Crystals of two elements: mean nearest-neighbour distances

None of the numbers in this table were measured. They are the mean nearest-neighbour distances of 15 crystals of two elements, computed with PET-OMat-S in UPET. Unlike the other columns, the mean atomic mass requires no calculation of the crystal. The formula alone fixes it.

| crystal | mean nearest-neighbour distance (Å) | mean atomic mass (u) |
|---|---|---|
| TiC (P6_3mc) | 2.0671 | 30 |
| Ti2N (I4_1/amd) | 2.0553 | 37 |
| Ge3N4 (I-43d) | 1.8633 | 39 |
| Ti3N (P6_322) | 2.0753 | 39 |
| AlCo (P4/nmm) | 2.4191 | 43 |
| Mg3Pd (Cu3Au type) | 2.9755 | 45 |
| Si3Sn (P-3m1) | 2.4340 | 51 |
| FeCo (P2_1/m) | 2.4252 | 57 |
| AgO (P4_2/mmc) | 2.1563 | 62 |
| TiMo3 (Cmmm) | 2.7149 | 84 |
| RuSe2 (Pa-3) | 2.4930 | 86 |
| NiRu3 (Cmc2_1) | 2.6084 | 90 |
| CoSb3 (Im-3) | 2.5405 | 106 |
| Ga2Au (antifluorite) | 2.6833 | 112 |
| TaMo3 (Fm-3m) | 2.7665 | 117 |

No crystal here exceeds Mg3Pd in mean nearest-neighbour distance, which reaches 2.9755 Å, and none falls below Ge3N4, at 1.8633 Å. As a rule of thumb, the mean atomic mass follows the mean nearest-neighbour distance here. A crystal whose mean nearest-neighbour distance is larger mostly has a mean atomic mass that is higher. One exception is Mg3Pd. Its mean nearest-neighbour distance of 2.9755 Å is larger than the 2.4930 Å of RuSe2, but its mean atomic mass, at 45 u, is lower than that of RuSe2, at 86 u.